Films with (110) faces: density of states near the Fermi level and maximum atomic spin moment

This record gives calculated density of states near the Fermi level and maximum atomic spin moment for 14 films with (110) faces. The calculations were run in FLEUR MaX-R8.1 with PBE. The geometries used were taken from prior relaxations with PBEsol.

\begin{tabular}{lrrrr}
\hline
crystal & crystal structure & film & DOS within 0.2 eV of the Fermi level (states/eV per atom) & max. spin moment of an atom (μB) \\
\hline
FeCo(110) & – & 8 Å, Fe at the surface & 0.662 & 2.85 \\
Ti2In3N5(110) & – & 8 Å, Ti at the surface & 0.503 & 0.38 \\
FePt(110) & P4/mmm & 7.6 Å & 1.089 & 3.09 \\
FeNi(110) & – & 9 Å, Fe at the surface & 0.890 & 2.92 \\
MnGa(110) & P4/mmm & 5.7 Å & 0.830 & 3.13 \\
MnInNi2(110) & Heusler & 8.4 Å & 0.676 & 3.66 \\
CrN(110) & rock salt & 4.3 Å & 0.772 & 2.02 \\
Mn2Ni5W3(110) & – & 9 Å, Mn at the surface & 0.971 & 3.54 \\
Co4PdIr(110) & – & 7 Å, Ir at the surface & 1.241 & 1.89 \\
Fe3Ni5Cu2(110) & – & 9 Å, Cu at the surface & 0.804 & 2.69 \\
Al3Fe2(110) & – & 7 Å, Fe at the surface & 0.955 & 1.33 \\
AlFe(110) & CsCl type & 4.0 Å & 0.976 & 2.14 \\
Fe3Ni(110) & Fm-3m & 7.9 Å & 1.054 & 2.83 \\
Fe2PdPt(110) & Pmmm & 6.5 Å & 0.846 & 3.04 \\
\hline
\end{tabular}

Co4PdIr(110) came out with the highest density of states near the Fermi level, 1.241 states/eV per atom. At the other end, Ti2In3N5(110) gave 0.503 states/eV per atom. Sorting the entries by density of states near the Fermi level did not bring any order into the maximum atomic spin moment. Mn2Ni5W3(110) and AlFe(110) had nearly the same density of states near the Fermi level (0.971 states/eV per atom and 0.976 states/eV per atom) but clearly different maximum atomic spin moment: 3.54 μB against 2.14 μB.